This entry collects volume per atom and degree of spin polarisation near the Fermi level for 13 crystals that contain hafnium. The values come from PBE+D3(BJ) calculations carried out in VASP 6.6.1.

```json
[
  {"crystal": "HfVSe4", "structure": "C2/m", "volume per atom (Å³)": 21.6, "degree of spin polarisation (%)": 70.3},
  {"crystal": "Hf2MoS6", "structure": "C2/m", "volume per atom (Å³)": 19.8, "degree of spin polarisation (%)": 27.4},
  {"crystal": "HfVPtTe6", "structure": "P3m1", "volume per atom (Å³)": 26.0, "degree of spin polarisation (%)": 51.5},
  {"crystal": "Hf2VTe3Se3", "structure": "P3m1", "volume per atom (Å³)": 24.8, "degree of spin polarisation (%)": 48.2},
  {"crystal": "Hf2VSe6", "structure": "C2/m", "volume per atom (Å³)": 22.4, "degree of spin polarisation (%)": 76.2},
  {"crystal": "HfVTe2Se2", "structure": "Pm", "volume per atom (Å³)": 23.9, "degree of spin polarisation (%)": 59.5},
  {"crystal": "HfVTe4", "structure": "P2/m", "volume per atom (Å³)": 26.2, "degree of spin polarisation (%)": 56.3},
  {"crystal": "ZrHfVTe6", "structure": "Cm", "volume per atom (Å³)": 27.1, "degree of spin polarisation (%)": 56.9},
  {"crystal": "HfVS4", "structure": "P-6m2", "volume per atom (Å³)": 18.9, "degree of spin polarisation (%)": 52.3},
  {"crystal": "HfVSe4", "structure": "P2/m", "volume per atom (Å³)": 21.4, "degree of spin polarisation (%)": 69.8},
  {"crystal": "HfVSe3S", "structure": "Pm", "volume per atom (Å³)": 20.8, "degree of spin polarisation (%)": 71.2},
  {"crystal": "ZrHfVTe6", "structure": "P3m1", "volume per atom (Å³)": 26.8, "degree of spin polarisation (%)": 42.2},
  {"crystal": "HfVSe4", "structure": "P-3m1", "volume per atom (Å³)": 21.5, "degree of spin polarisation (%)": 61.8}
]
```

Hf2VSe6 has the highest degree of spin polarisation near the Fermi level in the table, at 76.2 %, while Hf2MoS6 has the lowest, at 27.4 %. In this table there is no clear relation between the degree of spin polarisation near the Fermi level and the volume per atom. Averaged over the 7 crystals that contain selenium, the degree of spin polarisation near the Fermi level is 65.3 %, compared with 47.8 % for the others. With nearly identical degree of spin polarisation near the Fermi level (51.5 % for HfVPtTe6, 52.3 % for HfVS4), the two crystals still show a clear difference in volume per atom: 26.0 Å³ and 18.9 Å³ respectively.

It should be borne in mind that such calculations do not establish whether all of these crystals can be made. Some are only on paper.